**Crystals of space group I-42m, calculated Debye temperature and elastic constant C11**

This table gives 12 crystals of space group I-42m with their Debye temperature and elastic constant C11, calculated in UPET 0.3.1 with PET-OMat-S.

```
crystal	elastic Debye temperature (K)	C11 (GPa)
Ga2NiSe4	196.77	46.04
Ag3PTe4	150.03	50.57
NaAlHg2S4	190.32	64.39
CoCu2PbSe4	165.97	69.81
In2CdSiAs4	257.43	79.44
TiCoCu2Se4	184.91	79.64
In2CdSnP4	289.70	84.58
MgCu2SiS4	370.91	105.08
BeHg3O4	188.33	122.62
BeCd3O4	318.34	141.15
ZnGa2SnN4	522.72	209.86
CaBe3O4	595.24	256.02
```

- Crystals with a higher Debye temperature mostly have a higher elastic constant C11, with some exceptions.
- Ga2NiSe4 and CoCu2PbSe4 go against this: Ga2NiSe4 has the higher Debye temperature (196.77 K against 165.97 K) but the lower elastic constant C11 (46.04 GPa against 69.81 GPa).
- The same holds for In2CdSiAs4 and BeHg3O4, with 257.43 K and 188.33 K for Debye temperature, and 79.44 GPa and 122.62 GPa for elastic constant C11. So In2CdSiAs4 combines the higher Debye temperature with the lower elastic constant C11.
- Debye temperature averages 182.55 K over the 3 crystals that contain selenium and 320.34 K over the remaining ones.